For 9 crystals that contain selenium, the table gives transverse speed of sound, volume per atom and Poisson's ratio. The values come from PET-MAD-S 1.6 calculations run in UPET.

| crystal | structure | transverse speed of sound (km/s) | volume per atom (Å³) | Poisson's ratio |
|---|---|---|---|---|
| GaCuSe2 | I-42d | 2.2 | 21.9 | 0.3094 |
| GeSn2Te2Se | P-3m1 | 2.0 | 28.8 | 0.2486 |
| Ga4Te2Se3S | Cm | 2.0 | 28.2 | 0.2131 |
| SnPb3SeS3 | Pm-3m | 1.9 | 27.0 | 0.2894 |
| GeSnTeSe | Cm | 1.8 | 28.4 | 0.2410 |
| Pb6Te3Se2S | Cm | 1.7 | 31.8 | 0.2815 |
| VGaSb4Se10 | Cm | 1.5 | 28.9 | 0.2166 |
| Cd3Hg3Te4Se2 | P3m1 | 1.4 | 33.3 | 0.3563 |
| Hg4Se3S | Cm | 1.3 | 28.9 | 0.3708 |

As a rule, the entries with a larger volume per atom are those with a lower transverse speed of sound. GeSn2Te2Se and SnPb3SeS3 go against this: GeSn2Te2Se has the larger volume per atom of the two (28.8 Å³ against 27.0 Å³), yet its transverse speed of sound is higher, 2.0 km/s against 1.9 km/s.